We calculated the band gaps of 7 crystals of space group I-42m that contain sulfur with mBJ, using VASP. The results are collected in the table. Before these calculations, all structures had already been relaxed with r2SCAN. The mean atomic mass needed no calculation beyond the formula.

```
crystal    band gap (eV)  mean atomic mass (u)
ZnAu2SnS4           0.15                 88.28
VCu3S4              0.19                 46.23
ZnAu2GeS4           0.60                 82.52
In3TlS4             0.69                 84.63
ZnAu2SiS4           1.31                 76.96
HfZnAu2S4           1.70                 95.76
Zn4TeSe2S           2.72                 72.39
```

The mean atomic mass did not follow the band gap in any clear way here. At the top of the range for band gap was Zn4TeSe2S with 2.72 eV. At the bottom was ZnAu2SnS4 with 0.15 eV. Replacing one element by heavier members of its group gave the series ZnAu2SiS4 1.31 eV, ZnAu2GeS4 0.60 eV, ZnAu2SnS4 0.15 eV. The band gap decreased at each step.